Unnamed-code calculations with r2SCAN gave the gap between filled and empty levels and maximum atomic spin moment of the 11 point defects in crystals that contain chlorine set out in the table. The crystal structures had been relaxed beforehand with PBEsol.

| crystal | crystal structure | defect | gap between filled and empty levels (eV) | max. spin moment of an atom (μB) |
|---|---|---|---|---|
| Cs3Rb3IBr2Cl3 | Cmm2 | Cs vacancy (next to 2 Br, 4 Cl, 4 Cs, 2 I and 2 Rb), cell of 35 atoms | 0.00 | 0.2 |
| Sr2CrClO4 | Pbcm | Se-doped, cell of 32 atoms | 0.00 | 0.6 |
| Cd2H2BrClO2 | P3m1 | 11.1% S | 0.00 | 0.4 |
| Cs2AlAgCl6 | Fm-3m | Cs vacancy, cell of 39 atoms | 0.00 | 0.1 |
| LuYCl6 | – | Te-doped, sheet, cell of 32 atoms | 1.23 | 0.5 |
| KClO3 | P2_1/m | Cl vacancy, cell of 39 atoms | 1.83 | 0.3 |
| K3I2Cl | C2/m | I vacancy, +2.4% biaxial strain in the (11-20) plane, cell of 23 atoms | 0.22 | 0.0 |
| K4Br3Cl | Im-3m | O-doped, cell of 32 atoms | 1.92 | 1.0 |
| Ag5PS4Cl2 | Amm2 | Sb-doped, cell of 36 atoms | 0.21 | 0.2 |
| MnH4Cl2O2 | C2/m | Al-doped, cell of 36 atoms | 0.75 | 3.9 |
| Na6MnCl8 | Fm-3m | Na vacancy, cell of 29 atoms | 0.00 | 4.0 |

As far as this table goes, knowing the gap between filled and empty levels of a crystal tells one little about its maximum atomic spin moment. Averaged over the 3 crystals that contain potassium, the gap between filled and empty levels is 1.32 eV. For the remainder the average is 0.27 eV.